# Net spin moment per atom, volume per atom and formation energy of crystals of space group P1 that contain oxygen

Listed below are the net spin moment per atom, volume per atom and formation energy of 8 crystals of space group P1 that contain oxygen, as calculated with PBE+U in VASP 6.6.1. Of the listed quantities, only the mean atomic mass is not a calculated result, since the formula fixes it.

| crystal | net moment per atom (μB) | volume per atom (Å³) | mean atomic mass (u) | formation energy (eV/atom) |
|---|---|---|---|---|
| Rb4Cr5O12 | 0.5 | 15.3 | 38 | −1.99 |
| CaCo2Si2O8 | 0.6 | 14.4 | 26 | −2.50 |
| Mn4Sn2Sb2O13 | 0.0 | 13.6 | 43 | −1.93 |
| Zn7Fe2CoO10 | 0.1 | 12.6 | 39 | −1.65 |
| MgZn8FeO10 | 0.2 | 12.5 | 38 | −1.87 |
| La4TiV2O12 | 0.0 | 12.5 | 47 | −3.45 |
| KV8O13 | 0.0 | 11.7 | 30 | −2.47 |
| Na3Cr4Co5O16 | 0.5 | 10.8 | 30 | −1.75 |

For the crystals that contain cobalt, 3 in number, the mean net spin moment per atom is 0.4 μB. The rest come to 0.1 μB. As a tendency, net spin moment per atom drops as mean atomic mass grows. Entries with a higher mean atomic mass generally show a smaller net spin moment per atom. One exception is Rb4Cr5O12: its mean atomic mass is higher than that of KV8O13 (38 u against 30 u), yet its net spin moment per atom is larger, at 0.5 μB against 0.0 μB.